**Calculated surface energy, electron affinity and minimum direct gap for films that contain arsenic**

This page collects 14 films that contain arsenic together with their surface energy, electron affinity and minimum direct gap, which we calculated with PBEsol using the unnamed code.

```
crystal             crystal structure    film  surface energy (J/m²)  electron affinity (eV)  minimum direct gap (eV)
AlGa2In2As5(11-20)                R3m   8.2 Å                  0.588                    4.02                     1.17
SrMg2As2(10-11)                 P-3m1  13.5 Å                  0.559                    2.49                     1.49
Ga5Sb3As2(100)                   Imm2   8.4 Å                  0.581                    3.99                     0.70
GaInAs2(11-20)                    R3m  10.4 Å                  0.571                    4.17                     0.80
CdGeAs2(110)                    I-42d   8.4 Å                  0.568                    4.42                     0.81
In5As4P(100)                      I-4   4.8 Å                  0.870                    4.34                     0.33
BaCd2As2(10-11)                 P-3m1  10.4 Å                  0.721                    4.06                     0.33
In2CuAsSe2(100)                 I-4m2   4.2 Å                  0.389                    4.29                     0.54
RhAsTe(001)                     P2_13   6.2 Å                  0.978                    4.55                     0.35
Al3AsP2(010)                     Imm2  11.7 Å                  0.988                    4.55                     1.53
BaMg2As2(11-20)                 P-3m1   6.7 Å                  0.774                    3.24                     0.91
Ga3InSb2AsP(010)                   Cm  10.5 Å                  0.540                    4.14                     0.77
Sr2Au2AsP(11-20)                P-6m2   4.4 Å                  0.885                    2.94                     0.82
Mg2As2O7(110)                    C2/m   5.1 Å                  0.655                    4.24                     3.43
```

- A similar electron affinity does not guarantee a similar minimum direct gap, as In2CuAsSe2(100) and Mg2As2O7(110) show. Their electron affinity values are 4.29 eV and 4.24 eV, but their minimum direct gap values are 0.54 eV and 3.43 eV.
- No clear trend links the electron affinity to the minimum direct gap in the data shown here.
- Averaged over the 3 crystals that contain magnesium, the minimum direct gap is 1.94 eV, compared with 0.74 eV for the rest.